### Distance to the site's neighbours and change in volume per atom of hafnium-doped crystals

Below you'll find distance to the site's neighbours and change in volume per atom for 9 hafnium-doped crystals. These are calculated values. I used VASP 6.6.1 with PBEsol.

<table>
<tr><th>crystal</th><th>crystal structure</th><th>defect</th><th>mean distance to neighbours (Å)</th><th>change in volume (%)</th></tr>
<tr><td>KLaO2</td><td>R-3m</td><td>Hf-doped, cell of 28 atoms</td><td>2.13</td><td>-3.8</td></tr>
<tr><td>Ba2YRuO6</td><td>Fm-3m</td><td>Hf-doped, cell of 40 atoms</td><td>2.10</td><td>-1.6</td></tr>
<tr><td>Zr2Si</td><td>I4/mcm</td><td>Hf-doped, cell of 24 atoms</td><td>3.18</td><td>-0.2</td></tr>
<tr><td>Y3Sc2InN6</td><td>P3m1</td><td>Hf-doped, cell of 36 atoms</td><td>2.23</td><td>-0.1</td></tr>
<tr><td>ScRu</td><td>CsCl type</td><td>Hf-doped, cell of 32 atoms</td><td>2.72</td><td>0.2</td></tr>
<tr><td>Sc3In2N5</td><td>C2/m</td><td>Hf-doped, cell of 30 atoms</td><td>2.22</td><td>0.2</td></tr>
<tr><td>Ti5NbN6</td><td>P-3m1</td><td>Hf-doped, cell of 48 atoms</td><td>2.18</td><td>0.4</td></tr>
<tr><td>ScAlO3</td><td>R3c</td><td>Hf-doped, cell of 40 atoms</td><td>2.10</td><td>0.7</td></tr>
<tr><td>TiSi</td><td>Cmmm</td><td>Hf-doped, cell of 32 atoms</td><td>2.79</td><td>1.4</td></tr>
</table>

Compare Hf-doped KLaO2 and Hf-doped ScAlO3. Their distances to the site's neighbours are close, 2.13 Å and 2.10 Å. Their changes in volume per atom, -3.8 % and 0.7 %, are clearly apart. There is no clear trend between distance to the site's neighbours and change in volume per atom in these crystals. Of these crystals, 3 contain oxygen. Their mean distance to the site's neighbours is 2.11 Å, against 2.55 Å for the rest.